## Calculated band gap, density and mean nearest-neighbour distance for crystals that contain oxygen

This table holds band gap, density and mean nearest-neighbour distance for 10 crystals that contain oxygen. The values come from PBEsol calculations run in Quantum ESPRESSO. The mean atomic mass needs no calculation, since the formula already fixes it.

| crystal | structure | band gap (eV) | mean atomic mass (u) | density (g/cm³) | mean nearest-neighbour distance (Å) |
|---|---|---|---|---|---|
| Ba2SrCaNb4O12 | I4/mmm | 0.00 | 48.3 | 6.08 | 2.1751 |
| BaAl2PbO6 | I-42m | 0.00 | 49.4 | 7.34 | 2.0411 |
| Sr2RhS2O2 | I4/mmm | 0.00 | 53.5 | 5.20 | 2.3305 |
| CaTi2PbO6 | Cmcm | 1.18 | 43.9 | 6.29 | 2.0683 |
| LaScAlBiO6 | Pm | 1.92 | 51.6 | 6.53 | 1.9986 |
| SrZrAl2O6 | I-42m | 2.85 | 32.9 | 5.40 | 1.9779 |
| HfTiO4 | P321 | 3.59 | 48.4 | 3.09 | 1.8592 |
| BaSrHf2O6 | Imm2 | 3.96 | 67.8 | 8.05 | 2.1837 |
| ZrSiO4 | P6_3mc | 5.02 | 30.6 | 2.17 | 1.6805 |
| SiO2 | Pbcn | 5.65 | 20.0 | 4.31 | 1.7692 |

There is a tendency for the mean nearest-neighbour distance to be smaller in crystals whose band gap is larger. The tendency does not hold for BaSrHf2O6 and BaAl2PbO6. The band gap of BaSrHf2O6 is larger, at 3.96 eV against 0.00 eV, but its mean nearest-neighbour distance is larger: 2.1837 Å against 2.0411 Å.